### Arsenic vacancies: calculated maximum shift of a host atom and defect formation energy

Using GPAW 26.7.0 at the PBE level, the maximum shift of a host atom and defect formation energy were computed for 8 arsenic vacancies, and the table below reports them.

| crystal | crystal structure | defect | max. shift of a host atom (Å) | defect formation energy (eV) |
|---|---|---|---|---|
| Ga2AsP | R3m | As vacancy, cell of 27 atoms | 0.5 | 3.029 |
| AlBAs2 | P-4m2 | As vacancy, cell of 31 atoms | 0.5 | 2.434 |
| Li3As | P6/mmm | As vacancy, cell of 31 atoms | 0.1 | 3.728 |
| GaAlAs2 | R3m | As vacancy (next to 1 Al and 3 Ga), cell of 27 atoms | 0.4 | 3.377 |
| Al3Ga3SbAs5 | P3m1 | As vacancy (site 2 of 5), cell of 35 atoms | 0.5 | 3.856 |
| Al3As2P | C222 | As vacancy (site 2 of 3), cell of 23 atoms | 0.3 | 3.872 |
| Ga2BiAs | P-4m2 | As vacancy, cell of 31 atoms | 0.7 | 2.475 |
| AlGaInAs3 | Cm | As vacancy (site 1 of 6), cell of 23 atoms | 0.8 | 2.730 |

- Among all entries, the As vacancy in Al3As2P shows the highest defect formation energy and the As vacancy in AlBAs2 the lowest defect formation energy, with values of 3.872 eV and 2.434 eV respectively.
- Comparing the columns shows that a lower defect formation energy mostly accompanies a larger maximum shift of a host atom, even if the pattern has exceptions.
- Not every pair fits the tendency. The maximum shift of a host atom of the As vacancy in Al3Ga3SbAs5 (0.5 Å) is larger than that of the As vacancy in GaAlAs2 (0.4 Å), but the defect formation energy of the As vacancy in Al3Ga3SbAs5, 3.856 eV, is higher than the 3.377 eV found for the As vacancy in GaAlAs2.

Each defect is neutral, and its energy is for atoms exchanged with the pure elements.